For 8 crystals with the Heusler structure, the table gives the longitudinal speed of sound and mean nearest-neighbour distance. The calculations used r2SCAN as implemented in GPAW 26.7.0.

| crystal | longitudinal speed of sound (km/s) | mean nearest-neighbour distance (Å) |
|---|---|---|
| NaLi2As | 5.12 | 2.777 |
| Li2TlPb | 2.44 | 3.029 |
| LiSc2Rh | 5.21 | 2.839 |
| LiIr2Si | 5.47 | 2.506 |
| Hf2CoPd | 4.20 | 2.815 |
| Sc2ZnPd | 5.12 | 2.872 |
| ZrAlCu2 | 5.58 | 2.689 |
| CsNa2Sb | 2.85 | 3.495 |

CsNa2Sb has the largest mean nearest-neighbour distance, at 3.495 Å, and LiIr2Si the smallest, at 2.506 Å. In general, a higher longitudinal speed of sound goes with a smaller mean nearest-neighbour distance, with some exceptions. For LiSc2Rh and NaLi2As the order is not as expected. LiSc2Rh has a higher longitudinal speed of sound (5.21 km/s against 5.12 km/s) and a larger mean nearest-neighbour distance (2.839 Å against 2.777 Å).